For 9 crystals of space group Pnma that contain oxygen, we calculated density, minimum direct gap and mean nearest-neighbour distance with LDA as implemented in SIESTA 5.4.2, and the results are collected below.

| crystal | density (g/cm³) | minimum direct gap (eV) | mean nearest-neighbour distance (Å) |
|---|---|---|---|
| SrZrO3 | 5.620 | 3.73 | 2.1595 |
| BiClO | 7.866 | 3.14 | 2.4578 |
| HfO2 | 12.305 | 3.18 | 2.1164 |
| CdTiO3 | 6.495 | 2.20 | 2.0038 |
| Li3PO4 | 2.537 | 6.02 | 1.6769 |
| SrCaO2 | 4.428 | 3.12 | 2.3143 |
| MgGeO3 | 5.247 | 2.95 | 1.9242 |
| Li3VO4 | 2.724 | 3.93 | 1.7834 |
| KNO3 | 2.496 | 2.58 | 1.5513 |

- Looking at the density, HfO2 sits at the top with 12.305 g/cm³, while KNO3 is at the bottom with 2.496 g/cm³.
- If you compare crystals two at a time, the one with the higher density mostly also has the larger mean nearest-neighbour distance.
- Look at CdTiO3 and SrCaO2 to see that the rule is not strict: CdTiO3 has a higher density (6.495 g/cm³ against 4.428 g/cm³), but a smaller mean nearest-neighbour distance (2.0038 Å against 2.3143 Å).

Measured volumes are usually slightly larger than those from LDA. The densities here are therefore likely slightly too high.